**Change in volume per atom, distance to the site's neighbours and substitution energy for a set of point defects in crystals that contain cadmium**

Here we collect calculated change in volume per atom, distance to the site's neighbours and substitution energy for 17 point defects in crystals that contain cadmium. The calculations used PBE and were run in the unnamed plane-wave code.

```
crystal         crystal structure                      defect  change in volume (%)  mean distance to neighbours (Å)  substitution energy (eV)
CdCuF4                     I4/mcm  Cr-doped, cell of 24 atoms                   0.5                            1.935                     -2.40
Cd2Hg2SeS3                    R3m  Al-doped, cell of 32 atoms                  -0.8                            2.366                     -1.43
MgZn2Cd2S5                    R3m  Se-doped, cell of 40 atoms                   0.8                            2.518                      0.42
ZnCdSeS                      Pmm2  As-doped, cell of 32 atoms                   0.8                            2.519                      2.16
Zn3Cd8HgSe10S2                 P1  As-doped, cell of 24 atoms                  -0.2                            2.540                      1.73
Zn3Cd3Se2S4                  P3m1  As-doped, cell of 36 atoms                   0.7                            2.544                      2.32
BeCdSn2P4                     I-4  In-doped, cell of 32 atoms                  -0.2                            2.559                      0.35
ZnCdAs4                      F222  Ge-doped, cell of 24 atoms                   0.2                            2.565                      1.03
CdHgTeSe                     P3m1  Al-doped, cell of 36 atoms                  -0.4                            2.613                     -0.19
CdHg2Te3                     P3m1  As-doped, cell of 24 atoms                  -2.2                            2.621                      0.97
Cd5Te4Se                      R3m  As-doped, cell of 40 atoms                  -1.2                            2.631                      1.45
ZnCd2HgSe4                     Cm  Ag-doped, cell of 32 atoms                  -0.9                            2.653                      0.80
CdS                        P6_3mc  Se-doped, cell of 48 atoms                   0.6                            2.658                      0.10
MnCd2S3                      P3m1  Cl-doped, cell of 24 atoms                   1.1                            2.735                      0.59
Cd8Au5                      I-43m  Ag-doped, cell of 26 atoms                   0.1                            3.087                      0.15
CdSnPb4Te6                  P-3m1  Ag-doped, cell of 36 atoms                  -1.9                            3.106                      1.20
MnCdTe2                      Cmmm   I-doped, cell of 32 atoms                   1.1                            3.140                     -0.46
```

The substitution energy is highest for As-doped Zn3Cd3Se2S4 (2.32 eV) and lowest for Cr-doped CdCuF4 (-2.40 eV). We see no clear trend connecting the substitution energy to the change in volume per atom here. Averaged over the 6 crystals that contain zinc, the substitution energy is 1.41 eV. For the remaining crystals the mean is 0.03 eV.

The defects are neutral, and their energies are for atoms exchanged with the pure elements.